**Computed mean nearest-neighbour distance and density of crystals that contain zinc**

The following 13 crystals that contain zinc were calculated with optB88-vdW in SIESTA 5.4.2. The table gives their mean nearest-neighbour distance and density. The column for mean atomic mass is derived from the formula of each crystal and involves no calculation.

| crystal | structure | mean nearest-neighbour distance (Å) | density (g/cm³) | mean atomic mass (u) |
|---|---|---|---|---|
| LuZnSn | half-Heusler | 2.828 | 8.6 | 119.7 |
| ZnCu | CsCl type | 2.559 | 8.3 | 64.5 |
| Zn2Ni2SbAs | P4mm | 2.587 | 8.0 | 74.1 |
| ZnGeN2 | R-3m | 2.116 | 6.9 | 41.5 |
| Zn2HgSe2S | I-4m2 | 2.448 | 6.1 | 86.9 |
| Zn2SiSnO6 | R3 | 1.890 | 6.0 | 37.4 |
| Zn2CdGeO4 | Pm | 2.005 | 6.0 | 47.5 |
| LiLaZn4Ge4 | P4mm | 2.650 | 5.8 | 69.8 |
| MgZnO2 | R-3m | 2.132 | 5.1 | 30.4 |
| MgZn5O6 | P31m | 1.989 | 5.1 | 37.3 |
| Zn2CdHgS4 | P3m1 | 2.440 | 5.1 | 71.5 |
| MgZnS2 | P-4m2 | 2.409 | 2.9 | 38.5 |
| Mg3ZnS4 | P-43m | 2.428 | 2.4 | 33.3 |

LuZnSn shows the largest mean nearest-neighbour distance in the table (2.828 Å). The smallest mean nearest-neighbour distance belongs to Zn2SiSnO6 (1.890 Å). Crystals with a larger mean nearest-neighbour distance tend to have a higher mean atomic mass as well, though not without exception. Mg3ZnS4 is an exception to this: its mean nearest-neighbour distance is larger than that of Zn2CdGeO4 (2.428 Å against 2.005 Å), yet its mean atomic mass is lower (33.3 u against 47.5 u). For Zn2HgSe2S and Mg3ZnS4, the mean nearest-neighbour distance hardly differs (2.448 Å against 2.428 Å), whereas the mean atomic mass differs markedly (86.9 u against 33.3 u).